# Crystals of space group Cmcm and their computed density and volume per atom

For 13 crystals of space group Cmcm I ran PET-OMat-S calculations in UPET 0.3.1. The table shows the resulting density and volume per atom. The mean atomic mass isn't a calculated result. It follows directly from the formula.

```
crystal  density (g/cm³)  mean atomic mass (u)  volume per atom (Å³)
MgGeO3               5.1                 28.99                  9.50
ZrSiH3               4.2                 24.47                  9.70
TiTa2C3             11.3                 74.30                 10.92
AlCu2                6.8                 51.36                 12.61
FeAgO2               6.3                 48.93                 12.85
ZnSeO4               4.5                 34.72                 12.93
TiCu2                7.2                 58.32                 13.46
Sb3N5                6.4                 54.41                 14.11
La3NbO7              6.1                 56.51                 15.27
Au2Pt               19.1                196.34                 17.07
Ca2Ag7               7.3                 92.81                 21.05
AlSb                 5.0                 74.37                 24.68
SrPd                 5.8                 97.02                 27.85
```

Of all the entries, SrPd comes out with the largest volume per atom (27.85 Å³), while the smallest volume per atom belongs to MgGeO3 (9.50 Å³). Crystals with a higher mean atomic mass mostly have a larger volume per atom as well, though not in every case. I'd point to TiTa2C3 and ZnSeO4 as one exception. The mean atomic mass is 74.30 u for TiTa2C3 and 34.72 u for ZnSeO4, while the volume per atom is 10.92 Å³ for TiTa2C3 and 12.93 Å³ for ZnSeO4, so the volume per atom of TiTa2C3 is smaller despite its higher mean atomic mass. Another exception is Au2Pt: its mean atomic mass is higher than that of AlSb (196.34 u against 74.37 u), yet its volume per atom is smaller (17.07 Å³ against 24.68 Å³). TiTa2C3 and AlSb are a good example that a similar mean atomic mass doesn't mean a similar volume per atom. The mean atomic mass values are 74.30 u and 74.37 u, the volume per atom values 10.92 Å³ and 24.68 Å³.